Table of outward shift of the neighbours and maximum shift of a host atom for point defects in crystals that contain aluminium

In the table I have put together the outward shift of the neighbours and maximum shift of a host atom of 9 point defects in crystals that contain aluminium. I calculated every value myself in tblite at the GFN1-xTB level.

| crystal | crystal structure | defect | mean outward shift of neighbours (Å) | max. shift of a host atom (Å) |
|---|---|---|---|---|
| Al2Ga2AsP3 | Pm | Al-on-Ga antisite (site 4 of 4), cell of 32 atoms | -0.059 | 0.068 |
| Al3AsP2 | P3m1 | P-on-Al antisite (next to 4 P), cell of 24 atoms | 0.047 | 0.089 |
| Al2GaP3 | P3m1 | Ga-on-P antisite (next to 1 Al and 3 Ga), cell of 24 atoms | 0.064 | 0.191 |
| AlGaAsP | Pmm2 | Al-on-P antisite, cell of 32 atoms | 0.016 | 0.222 |
| AlB3P4 | P-4m2 | P-on-B antisite (site 2 of 2), cell of 32 atoms | 0.275 | 0.285 |
| Al2InBP4 | Cm | Al-on-B antisite, cell of 32 atoms | 0.197 | 0.300 |
| Ga3AlAs4 | Pmm2 | As-on-Ga antisite (site 1 of 2), cell of 32 atoms | 0.137 | 0.353 |
| AlGa4As5 | I-4 | As vacancy (next to 4 Ga), cell of 39 atoms | -0.484 | 0.492 |
| Al3Ga2As5 | R3m | As-on-Ga antisite (site 2 of 2), cell of 30 atoms | 0.061 | 0.568 |

Comparing the outward shift of the neighbours with the maximum shift of a host atom, I did not see a consistent pattern in these crystals. The mean outward shift of the neighbours is -0.047 Å among the 6 crystals that contain arsenic and 0.179 Å among those that do not. I found the largest outward shift of the neighbours for the P-on-B antisite in AlB3P4, at 0.275 Å, while the smallest belongs to the As vacancy in AlGa4As5, at -0.484 Å.